Crystals of space group P3m1 that contain phosphorus: lattice parameter a and elastic constant C12

Calculations with r2SCAN in VASP provided the lattice parameter a and elastic constant C12 for the 12 crystals of space group P3m1 that contain phosphorus in the following table.

\begin{tabular}{lrr}
\hline
crystal & a (Å) & C12 (GPa) \\
\hline
AlB2PN2 & 2.9876 & 172 \\
GaB2PN2 & 3.0182 & 194 \\
InBPN & 3.3584 & 69 \\
GaAlP2 & 3.8524 & 58 \\
Al2GaP3 & 3.8653 & 54 \\
In2BAsP2 & 3.9230 & 70 \\
In3P2N & 3.9633 & 54 \\
Al2GaSbP2 & 4.0245 & 41 \\
AlIn2P3 & 4.0692 & 48 \\
Al3SbAsP & 4.0794 & 42 \\
In2AsP & 4.2367 & 45 \\
AlInBiP & 4.3227 & 39 \\
\hline
\end{tabular}

Where the lattice parameter a is larger, the elastic constant C12 is in most cases lower. Compared with GaAlP2, In2BAsP2 has the larger lattice parameter a (3.9230 Å against 3.8524 Å), but its elastic constant C12, 70 GPa, is higher than the 58 GPa of GaAlP2.

In2AsP and Al2GaSbP2 also depart from the tendency. The lattice parameter a of In2AsP is larger (4.2367 Å versus 4.0245 Å), but its elastic constant C12 of 45 GPa is higher than the 41 GPa of Al2GaSbP2. At 194 GPa, the elastic constant C12 of GaB2PN2 is the highest in the table, while AlInBiP has the lowest, 39 GPa.